This screening covered 7 crystals that contain silicon. Their formation energy, mean nearest-neighbour distance and shear modulus were computed with SevenNet-l3i5 in SevenNet and are collected in the table. The mean atomic mass depends only on the formula, so it is not a result of the calculations.

```
crystal    structure  formation energy (eV/atom)  mean atomic mass (u)  mean nearest-neighbour distance (Å)  shear modulus (GPa)
LaYSi2O7        C2/m                       -3.21                 36.00                               1.7687                 38.5
Ti3Co2Si3       Cmcm                       -0.84                 43.22                               2.3644                 68.6
ZrMoSi4           P2                       -0.51                 49.92                               2.5753                 61.1
Ni4Si3Ge          Pm                       -0.46                 48.96                               2.3032                 50.6
HfSi7C8         P3m1                       -0.19                 29.45                               1.9107                 84.2
SiGe2Sn3        P3m1                        0.09                 88.25                               2.6086                 16.5
Si5Sn3         P-43m                        0.17                 62.07                               2.4987                 27.4
```

There is a general trend for the shear modulus to fall as the mean atomic mass rises, although it does not hold for every crystal. Compare ZrMoSi4 and LaYSi2O7. The mean atomic mass of ZrMoSi4 (49.92 u) is higher than that of LaYSi2O7 (36.00 u), but the shear modulus of ZrMoSi4 (61.1 GPa) is higher than that of LaYSi2O7 (38.5 GPa).